# Crystals that contain titanium, calculated mean nearest-neighbour distance and density of states near the Fermi level

Below are 14 crystals that contain titanium with their mean nearest-neighbour distance and density of states near the Fermi level. All values were calculated with PBEsol using Quantum ESPRESSO.

| crystal | structure | mean nearest-neighbour distance (Å) | DOS within 0.2 eV of the Fermi level (states/eV per atom) |
|---|---|---|---|
| Ca2TiTaO6 | I4/m | 2.06 | 0.243 |
| Zr2Hf2TiN5 | R-3m | 2.22 | 0.364 |
| ZrTiNb2N4 | R3m | 2.17 | 0.391 |
| Ti2GaN | P6_3/mmc | 2.24 | 0.408 |
| TiNbS4 | Cmmm | 2.38 | 0.482 |
| HfTi2NbSi4 | Pmmm | 2.61 | 0.570 |
| Ti4Sn2CN | P-3m1 | 2.31 | 0.596 |
| Ti3Cu5IrW | Amm2 | 2.56 | 0.700 |
| Ti3Co2NiSi3 | Amm2 | 2.39 | 0.747 |
| TiAlW | Fmm2 | 2.67 | 0.816 |
| Ti2NiMo | P4/mmm | 2.64 | 0.910 |
| TiAlCoNi | P4mm | 2.49 | 0.939 |
| TiCo2Ir | P4/mmm | 2.57 | 1.067 |
| Ti8Cr | I4/mmm | 2.65 | 1.831 |

Crystals with a larger mean nearest-neighbour distance mostly have a higher density of states near the Fermi level as well. HfTi2NbSi4 and Ti3Co2NiSi3 do not fit. The mean nearest-neighbour distance is larger for HfTi2NbSi4 (2.61 Å against 2.39 Å), while the density of states near the Fermi level of HfTi2NbSi4 is lower (0.570 states/eV per atom against 0.747 states/eV per atom). The mean density of states near the Fermi level is 0.440 states/eV per atom among the 4 crystals that contain nitrogen and 0.831 states/eV per atom among the rest. Of all entries, Ti8Cr has the highest density of states near the Fermi level, at 1.831 states/eV per atom, and Ca2TiTaO6 the lowest, at 0.243 states/eV per atom. Nearly equal mean nearest-neighbour distance does not mean nearly equal density of states near the Fermi level. For Ti2NiMo and Ti8Cr the mean nearest-neighbour distance is 2.64 Å and 2.65 Å, the density of states near the Fermi level 0.910 states/eV per atom and 1.831 states/eV per atom.